**Results for crystals that contain aluminium: minimum optical phonon frequency and density of states near the Fermi level**

We computed the minimum optical phonon frequency and density of states near the Fermi level of 13 crystals that contain aluminium at the r2SCAN level in GPAW 26.7.0, and the table gathers the values.

```
crystal,structure,min. optical phonon at Γ (cm⁻¹),DOS within 0.2 eV of the Fermi level (states/eV per atom)
TiAlNi2,Heusler,117,0.81
AlNi2W,Heusler,150,0.59
BaAlGa,P-6m2,86,0.59
BaAlSi,P-6m2,119,0.46
Al2Rh,antifluorite,247,0.46
Al2CdPd,Heusler,63,0.46
TaAl3,Cmmm,47,0.45
Al2CoRh,Heusler,228,0.34
AlGaCu,half-Heusler,193,0.26
LiAl2Ni,Heusler,225,0.24
VAl3,I4/mmm,228,0.21
LiAl,Fd-3m,274,0.14
AlB2,P6/mmm,303,0.12
```

- Looking at the minimum optical phonon frequency, the largest value belongs to AlB2 (303 cm⁻¹) and the smallest to TaAl3 (47 cm⁻¹).
- Crystals with a higher density of states near the Fermi level mostly show a lower minimum optical phonon frequency, although not every pair need follow this.
- One exception is given by AlNi2W and TaAl3: the density of states near the Fermi level is higher for AlNi2W (0.59 states/eV per atom) than for TaAl3 (0.45 states/eV per atom), while the minimum optical phonon frequency is higher for AlNi2W (150 cm⁻¹) than for TaAl3 (47 cm⁻¹).